The maximum atomic spin moment, mean nearest-neighbour distance and work function of 14 films with (11-20) faces are given below. These values come from calculations with PBE in Quantum ESPRESSO.

```
crystal	crystal structure	film	max. spin moment of an atom (μB)	mean nearest-neighbour distance (Å)	work function (eV)
MnCu(11-20)	R-3m	5.1 Å	3.8	2.51	4.0
MnCoPb(11-20)	P6_3/mmc	4.5 Å	3.3	2.55	4.0
CrSb(11-20)	NiAs type	4.0 Å	3.2	2.71	5.1
MnCoGe(11-20)	P6_3/mmc	8.2 Å	3.0	2.41	4.6
FeNi(11-20)	R-3m	7.5 Å	3.0	2.43	4.2
Fe2TeSe(11-20)	P-6m2	6.0 Å	2.4	2.35	5.0
BaMnO3(11-20)	P6_3/mmc	8.6 Å	2.3	2.06	4.5
CoNiRu(11-20)	P3m1	3.9 Å	1.9	2.38	4.4
Ta3V2N5(11-20)	–	7 Å, V at the surface	1.1	2.10	4.0
NiPd(11-20)	WC type	5.4 Å	1.0	2.47	4.7
NiCu(11-20)	R-3m	3.8 Å	0.7	2.41	4.5
CdNiSe2(11-20)	R3m	4.1 Å	0.4	2.35	5.1
TiMo2N3(11-20)	–	9 Å, Ti at the surface	0.3	2.10	3.7
Ta3Mo2N5(11-20)	–	7 Å, Mo at the surface	0.0	2.14	4.5
```

Of all the crystals, MnCu(11-20) has the largest maximum atomic spin moment, with 3.8 μB. At the other end stands Ta3Mo2N5(11-20), with 0.0 μB. Next we compare the maximum atomic spin moment with the mean nearest-neighbour distance. Crystals with a larger maximum atomic spin moment mostly have a larger mean nearest-neighbour distance as well. BaMnO3(11-20) and CdNiSe2(11-20) run against this tendency. Although BaMnO3(11-20) has the larger maximum atomic spin moment (2.3 μB, compared with 0.4 μB for CdNiSe2(11-20)), its mean nearest-neighbour distance of 2.06 Å is smaller than the 2.35 Å of CdNiSe2(11-20). Consider only the 3 crystals that contain nitrogen. Their mean maximum atomic spin moment comes to 0.5 μB. The remaining crystals give a mean of 2.3 μB.